I calculated the maximum shift of a host atom and maximum atomic spin moment of 11 point defects in crystals that contain caesium with PBEsol, using Quantum ESPRESSO, and put the results in the table below.

| crystal | crystal structure | defect | max. shift of a host atom (Å) | max. spin moment of an atom (μB) |
|---|---|---|---|---|
| CsRbKCrF6 | F-43m | Rb vacancy, cell of 39 atoms | 0.19 | 2.16 |
| CsNiF3 | P6_3/mmc | Ni vacancy, cell of 29 atoms | 0.43 | 1.88 |
| CsRbO | half-Heusler | Rb vacancy, −0.5% biaxial strain in the (001) plane, cell of 23 atoms | 0.28 | 0.13 |
| CsKH2F4 | I422 | Cs vacancy, −1.5% biaxial strain in the (001) plane, cell of 31 atoms | 0.95 | 0.08 |
| CsKF2 | P4/mmm | K vacancy, cell of 31 atoms | 0.33 | 0.08 |
| CsCl | CsCl type | Cs interstitial, cell of 33 atoms | 0.92 | 0.08 |
| CsRbNaScF6 | F-43m | Na vacancy, cell of 39 atoms | 0.17 | 0.07 |
| CsBrF4 | Immm | Cs vacancy, cell of 23 atoms | 0.23 | 0.06 |
| Cs2SiF6 | Fm-3m | Cs vacancy, cell of 35 atoms | 0.09 | 0.04 |
| CsHF2 | I4/mcm | Cs vacancy, cell of 31 atoms | 0.30 | 0.04 |
| CsKHCl | P4mm | H vacancy, cell of 31 atoms | 0.71 | 0.02 |

The Cs vacancy in CsKH2F4 has the largest maximum shift of a host atom in the table at 0.95 Å, and the Cs vacancy in Cs2SiF6 has the smallest maximum shift of a host atom at 0.09 Å. In this set, the maximum shift of a host atom and the maximum atomic spin moment don't seem to be connected in any obvious way. I get a mean maximum shift of a host atom of 0.65 Å for the 3 crystals that contain hydrogen and 0.33 Å for all others.